### Calculated band gap on the k-point mesh and net spin moment per atom of crystals of space group C2/m that contain oxygen

What follows is a table of band gap on the k-point mesh and net spin moment per atom for 11 crystals of space group C2/m that contain oxygen, computed with VASP 6.6.1 at the r2SCAN level. The calculations start from crystal structures that had previously been relaxed with PBE+U. Gaps under 0.1 eV are given as zero. The mean atomic mass in the table is not a result of the calculations but follows directly from the chemical formula.

| crystal | gap on the k-point mesh (eV) | mean atomic mass (u) | net moment per atom (μB) |
|---|---|---|---|
| Ni2AgBiO4 | 0.2 | 62.28 | 0.12 |
| Mn2Ag2TeO6 | 0.5 | 49.93 | 0.00 |
| Rb2Ni3PdO6 | 1.0 | 45.79 | 0.00 |
| Co2IrMoO8 | 0.0 | 44.50 | 0.17 |
| VMn6TlO12 | 0.0 | 38.85 | 1.15 |
| Cr4Cd2O9F2 | 0.0 | 36.16 | 0.47 |
| Mn6FeO8 | 0.0 | 34.23 | 1.32 |
| K4Co2NiO6 | 0.6 | 33.00 | 0.00 |
| Sr2MnP2O8 | 2.4 | 32.32 | 0.00 |
| V2Mn9CrO16 | 0.1 | 32.30 | 0.46 |
| Na2VMnO4 | 0.3 | 26.98 | 0.75 |

In general, the band gap on the k-point mesh runs against the net spin moment per atom: where the net spin moment per atom is larger, the band gap on the k-point mesh is usually smaller. An example that runs the other way is Na2VMnO4, whose net spin moment per atom of 0.75 μB is larger than the 0.17 μB of Co2IrMoO8, while its band gap on the k-point mesh, 0.3 eV, is larger than the 0.0 eV found for Co2IrMoO8.